## Crystals of space group P6_3mc: band gaps

This log entry collects the band gaps of 17 crystals of space group P6_3mc, calculated at the SCAN level in VASP 6.6.1. Structures were relaxed beforehand with PBE. The mean atomic mass follows from the formula alone and is not an output of the runs.

| crystal | band gap (eV) | mean atomic mass (u) |
|---|---|---|
| SiGeO4 | 4.742 | 27.5 |
| MgSe | 3.176 | 51.6 |
| ZnS | 2.555 | 48.7 |
| MgZn2O3 | 1.724 | 33.8 |
| Sc3GaN4 | 1.280 | 32.6 |
| ZrSiC2 | 0.993 | 35.8 |
| ZrC | 0.822 | 51.6 |
| LiZnSb | 0.409 | 64.7 |
| Li2V3MnO8 | 0.262 | 25.0 |
| GaIn3N4 | 0.222 | 58.8 |
| AgPbN | 0.000 | 109.7 |
| MoN | 0.000 | 55.0 |
| WN | 0.000 | 98.9 |
| HgS | 0.000 | 116.3 |
| ScVSbP | 0.000 | 62.2 |
| AgSnN | 0.000 | 80.2 |
| AgGeN | 0.000 | 64.8 |

Those that contain oxygen, 3 in number, average a band gap of 2.243 eV. For the other crystals the mean is 0.675 eV. As a rule, though with exceptions, the mean atomic mass is lower in crystals whose band gap is larger. An exception is MgSe against Li2V3MnO8. Its band gap is larger (3.176 eV against 0.262 eV), yet its mean atomic mass is higher (51.6 u against 25.0 u).